### A table of defect formation energy and density of states near the Fermi level for point defects in crystals that contain tantalum

This table shows the defect formation energy and density of states near the Fermi level of 10 point defects in crystals that contain tantalum. None of the values is measured: all were calculated in GPAW 26.7.0 with PBEsol.

```
crystal,crystal structure,defect,defect formation energy (eV),DOS within 0.4 eV of the Fermi level (states/eV per atom)
Ta2NbC3,P-3m1,"Ta vacancy, cell of 23 atoms",4.777,0.291
TaNbRu6,P4/mmm,"Nb vacancy, cell of 31 atoms",4.671,1.178
Ta3WMo3,R3m,"Ta vacancy (site 1 of 3), cell of 27 atoms",4.420,0.672
TaSiAs,P4/nmm,"As vacancy, +1% biaxial strain in the (001) plane, cell of 23 atoms",2.850,0.302
TiTaAl6,Cmmm,"Al vacancy (site 1 of 3), cell of 31 atoms",2.346,0.431
TiTaCN,R3m,"C vacancy, cell of 27 atoms",1.224,0.374
TaNb3N4,P-6m2,"H interstitial, cell of 25 atoms",0.756,0.096
TaV4Mo,F-43m,"V-on-Ta antisite, cell of 24 atoms",0.706,0.707
TaW3,Fm-3m,"W-on-Ta antisite, cell of 32 atoms",0.369,0.390
TaMoN2,P-3m1,"Ta-on-Mo antisite, cell of 36 atoms",-1.217,0.360
```

For these crystals the defect formation energy does not follow the density of states near the Fermi level in any clear way. The mean defect formation energy is 0.254 eV for the 3 crystals that contain nitrogen, and 2.877 eV for those that do not.